# Films that contain tantalum, work function and density of states near the Fermi level

This entry collects 7 films that contain tantalum. For each one I list the work function and density of states near the Fermi level, calculated in VASP 6.6.1 at the PBE level.

| crystal | crystal structure | film | work function (eV) | DOS within 0.2 eV of the Fermi level (states/eV per atom) |
|---|---|---|---|---|
| Ta3B2(100) | – | 9 Å, Ta at the surface | 4.18 | 0.524 |
| HfTa2C3(10-10) | P-3m1 | 11.1 Å | 4.45 | 0.297 |
| TaVC2(10-10) | R-3m | 5.3 Å | 4.28 | 0.492 |
| Ta6Zn2Ga7(100) | – | 10 Å, Zn at the surface | 4.08 | 0.506 |
| TaWO4(010) | Cmmm | 3.6 Å | 5.09 | 0.478 |
| TiTaNbGe6(001) | – | 14 Å, Ti at the surface | 4.14 | 0.679 |
| Ta3WO8(010) | Cmmm | 3.5 Å | 5.15 | 0.416 |

The work function and the density of states near the Fermi level tend to move in opposite directions in this table, although a few rows break the pattern. Ta3B2(100) and Ta6Zn2Ga7(100) do not fit the trend: work function 4.18 eV against 4.08 eV, yet density of states near the Fermi level 0.524 states/eV per atom against 0.506 states/eV per atom, so the density of states near the Fermi level of Ta3B2(100) is higher.